### Table of defect formation energy and maximum shift of a host atom: germanium interstitials

For 7 germanium interstitials, defect formation energy and maximum shift of a host atom were calculated with LDA, using CP2K 2026.2. The table gives the results.

| crystal | crystal structure | defect | defect formation energy (eV) | max. shift of a host atom (Å) |
|---|---|---|---|---|
| Ge3Sn | P-4m2 | Ge interstitial, cell of 33 atoms | 3.074 | 0.125 |
| Si5Ge | I-4m2 | Ge interstitial, cell of 31 atoms | 3.859 | 0.149 |
| Si2GeSn | Pmm2 | Ge interstitial, cell of 33 atoms | 3.070 | 0.190 |
| Sc2Ge2Te5 | P-3m1 | Ge interstitial, cell of 37 atoms | 1.132 | 0.217 |
| Ge3TeSeS | Cm | Ge interstitial, cell of 25 atoms | 2.342 | 0.567 |
| Ge2Sn3C | P3m1 | Ge interstitial, cell of 25 atoms | 1.767 | 0.732 |
| Ge2TeS | Pm | Ge interstitial, cell of 33 atoms | 1.040 | 0.798 |

As a rule, where the defect formation energy is higher, the maximum shift of a host atom is smaller. The Ge interstitial in Si5Ge and the Ge interstitial in Ge3Sn go against this. The Ge interstitial in Si5Ge has the higher defect formation energy (3.859 eV against 3.074 eV), yet its maximum shift of a host atom is larger: 0.149 Å against 0.125 Å. Split the table into the 3 crystals that contain tellurium and the rest. The mean defect formation energy is 1.505 eV in the first group and 2.942 eV in the second.

The defects are neutral. Their energies refer to atoms exchanged with the pure elements.